Minimum direct gaps of crystals of space group Amm2

Calculated minimum direct gaps are given for 8 crystals of space group Amm2. The calculations were done with PW91 in GPAW 26.7.0. The crystal structures were relaxed beforehand with PBEsol. This is a different method. The mean atomic mass is fixed by the formula. It is not obtained from the calculations.

```
crystal,minimum direct gap (eV),mean atomic mass (u)
KHf2BiO6,4.0,70.1
Sr2HfTiO6,3.0,49.8
TiSnPb2O6,2.2,67.7
BaSrTi2O6,2.1,41.7
Sr2HfPbO6,1.4,65.7
MgZn3O4,1.4,35.6
Al2GaInSbAs3,0.5,73.1
MgZnCd2O4,0.5,47.3
```

No clear tendency links the mean atomic mass to the minimum direct gap in these data. If only the 3 crystals that contain hafnium are taken, the mean minimum direct gap is 2.8 eV. For the others, the mean is 1.3 eV.